For 6 crystals of space group P-62m that contain sulfur, we worked out the minimum direct gap and lattice parameter a. The method was r2SCAN, and the program was the unnamed code. The table shows the values.

| crystal | minimum direct gap (eV) | a (Å) |
|---|---|---|
| Mg6SeS5 | 3.9 | 6.37 |
| Cd6SeS5 | 1.1 | 6.71 |
| Ba2H3S6N | 0.9 | 8.25 |
| K4GeCS6 | 2.2 | 6.88 |
| Ca6SeS5 | 3.2 | 6.91 |
| Zn6SeS5 | 0.8 | 6.28 |

Ba2H3S6N has the largest lattice parameter a in the table, at 8.25 Å. Zn6SeS5 has the smallest lattice parameter a, at 6.28 Å. For these crystals, the lattice parameter a does not follow the minimum direct gap in any clear way.